Listed below are the lattice parameter c, longitudinal speed of sound, elastic constant C13 and shear modulus of 11 crystals of space group I-42d that contain antimony, as calculated in UPET with PET-OMAD-S.

```
crystal	c (Å)	longitudinal speed of sound (km/s)	C13 (GPa)	shear modulus (GPa)
ZnSnSb2	12.61	3.5	35.29	20
CdSnSb2	12.92	3.6	35.23	21
GaInSb2	12.56	3.6	34.89	22
InAlSb2	12.63	3.9	36.35	23
ZnGeSb2	12.13	3.8	38.55	25
BeSnSb2	12.10	3.9	38.85	26
GaAlSb2	12.26	4.2	35.63	28
ZnSiSb2	11.91	4.2	38.27	30
CuSbN2	9.45	5.2	122.36	35
Ga2SbP	11.41	4.7	47.41	37
BSi2Sb	10.25	6.3	70.13	57
```

Crystals with a higher elastic constant C13 tend to have a smaller lattice parameter c, although the relation is not strict. InAlSb2 departs from this tendency: its elastic constant C13 is higher than that of GaInSb2 (36.35 GPa against 34.89 GPa), yet its lattice parameter c is larger (12.63 Å against 12.56 Å). The elastic constant C13 does not vary monotonically along ZnSiSb2 38.27 GPa, ZnGeSb2 38.55 GPa, ZnSnSb2 35.29 GPa, although only one element descends a group in this series.